The following table gives calculated values for 11 point defects in crystals that contain selenium: the distance to the site's neighbours, change in volume per atom and maximum atomic spin moment, obtained with rev-vdW-DF2 in VASP.

| crystal | crystal structure | defect | mean distance to neighbours (Å) | change in volume (%) | max. spin moment of an atom (μB) |
|---|---|---|---|---|---|
| SnSe | Pnma | 12.5% Al | 2.492 | −2.19 | 0.142 |
| Sn4SeS7 | P3m1 | As-doped, cell of 36 atoms | 2.708 | −0.52 | 0.209 |
| ZrVSe2S2 | P-3m1 | 25% As | 2.497 | −2.51 | 1.091 |
| W4Te7Se | P3m1 | Fe-doped, cell of 36 atoms | 2.569 | −0.25 | 1.539 |
| Mo4Te6SeS | Pm | Fe-doped, cell of 24 atoms | 2.645 | −0.62 | 1.875 |
| W3MoSe8 | P-6m2 | Fe-doped, cell of 36 atoms | 2.454 | −0.51 | 1.389 |
| Mo2SeS3 | Imm2 | Fe-doped, cell of 24 atoms | 2.413 | −0.86 | 1.709 |
| Pt3TeSe2S3 | Cm | Fe-doped, cell of 27 atoms | 2.397 | −1.40 | 0.635 |
| PdPtSe2S2 | P-1 | 12.5% Br | 2.688 | 0.51 | 0.275 |
| TaWTeSe3 | P3m1 | Fe-doped, cell of 24 atoms | 2.563 | −1.02 | 1.513 |
| GeBiSbSe4 | R3m | Ti-doped, cell of 28 atoms | 2.655 | −2.19 | 0.679 |

In this table, the distance to the site's neighbours and the maximum atomic spin moment show no clear relation to each other.